This table holds the degree of spin polarisation near the Fermi level and density of states near the Fermi level for 8 crystals of three elements. None of it is measured: the numbers were computed with r2SCAN, using VASP 6.6.1. Before these calculations, all structures had been relaxed with PBE.

| crystal | degree of spin polarisation (%) | DOS within 0.2 eV of the Fermi level (states/eV per atom) |
|---|---|---|
| YFeO3 (R3c) | 13 | 0.186 |
| FeCoB2 (I-4m2) | 35 | 0.310 |
| Fe2TeSe (P-6m2) | 40 | 0.872 |
| Fe3CoPt4 (C2/m) | 43 | 0.495 |
| Fe2NiIr (P3m1) | 51 | 1.176 |
| Mn2CoNi (P4/mmm) | 61 | 0.412 |
| MnCdTe2 (P4/mmm) | 79 | 0.206 |
| MgFeO2 (R-3m) | 100 | 0.436 |

Of all the entries, MgFeO2 has the highest degree of spin polarisation near the Fermi level, at 100 %, and YFeO3 has the lowest, at 13 %. Knowing the density of states near the Fermi level of a crystal here does not tell you much about its degree of spin polarisation near the Fermi level.